## Defect formation energy and density of states near the Fermi level of point defects in crystals that contain platinum

Below are defect formation energy and density of states near the Fermi level for 8 point defects in crystals that contain platinum. The values come from LDA calculations run in Quantum ESPRESSO.

```
crystal	crystal structure	defect	defect formation energy (eV)	DOS within 0.4 eV of the Fermi level (states/eV per atom)
FeNi3Pt4	P-4m2	Fe vacancy, cell of 31 atoms	1.60	1.29
YPt2	cubic Laves	N interstitial, cell of 25 atoms	0.62	0.57
TiPd2PtSi4	Pm	Pd-on-Ti antisite, cell of 32 atoms	1.23	0.38
Al5Ni2Cu2Pt	P3m1	Al-on-Cu antisite (next to 7 Al, 3 Cu and 1 Pt), cell of 30 atoms	-0.27	0.28
NiPtSi2	P4mm	Ni-on-Pt antisite, cell of 32 atoms	0.30	0.26
PdPtSi2	Pmn2_1	O interstitial, cell of 33 atoms	-1.14	0.25
In2Pt10AsP	Pmmm	P-on-In antisite, cell of 28 atoms	2.09	0.32
YCu4Pt	F-43m	Y vacancy, cell of 23 atoms	4.37	0.41
```

The Y vacancy in YCu4Pt has the highest defect formation energy in the table, 4.37 eV. The O interstitial in PdPtSi2 has the lowest, -1.14 eV. Crystals with a higher density of states near the Fermi level mostly have a higher defect formation energy as well. The N interstitial in YPt2 and the P-on-In antisite in In2Pt10AsP go against this. The N interstitial in YPt2 has the higher density of states near the Fermi level (0.57 states/eV per atom against 0.32 states/eV per atom), yet its defect formation energy is lower: 0.62 eV against 2.09 eV. Energies are for neutral defects, with atoms taken from or given to the pure elements.